The table lists the surface energy and mean nearest-neighbour distance of 14 films that contain ruthenium, as calculated with SevenNet-l3i5 in SevenNet 0.13.0.

```
crystal        crystal structure    film  surface energy (J/m²)  mean nearest-neighbour distance (Å)
NbRuO4(100)                 Cmmm   9.7 Å                  1.181                                 1.97
NiRuGe2(001)                P2_1   9.5 Å                  1.472                                 2.45
Ru2AsP(010)               Pmc2_1   6.5 Å                  1.577                                 2.25
CoRuSi2(001)                P2_1   9.2 Å                  1.626                                 2.35
NiRuSiGe(010)             Pmn2_1  11.0 Å                  1.678                                 2.37
HfRu(110)              CsCl type  18.1 Å                  1.743                                 2.77
CoIrRu2(100)              I4/mmm   3.7 Å                  1.892                                 2.39
GaRu3(0001)             P6_3/mmc   4.4 Å                  1.976                                 2.65
Al2Ru(100)                  Fddd   3.5 Å                  2.025                                 2.39
Al2CoRu(110)              P4/mmm   8.2 Å                  2.043                                 2.47
CoNiRu2(110)                Pmmm   8.4 Å                  2.070                                 2.52
NiRu(110)                 P4/mmm   9.2 Å                  2.240                                 2.57
PtRu2(010)                  Immm   7.6 Å                  2.648                                 2.66
Co2Ru(0001)            CdI2 type  12.5 Å                  3.718                                 2.55
```

- In most cases, the surface energy is higher where the mean nearest-neighbour distance is larger.
- An exception is formed by HfRu(110) and CoNiRu2(110): HfRu(110) has the larger mean nearest-neighbour distance (2.77 Å against 2.52 Å), yet its surface energy is lower (1.743 J/m² against 2.070 J/m²).
- A further exception is formed by NiRuGe2(001) and NiRuSiGe(010): NiRuGe2(001) has the larger mean nearest-neighbour distance of the two (2.45 Å against 2.37 Å), yet its surface energy is lower than that of NiRuSiGe(010) (1.472 J/m² against 1.678 J/m²).
- With 2.77 Å, the mean nearest-neighbour distance of HfRu(110) is the largest in the table. That of NbRuO4(100), 1.97 Å, is the smallest.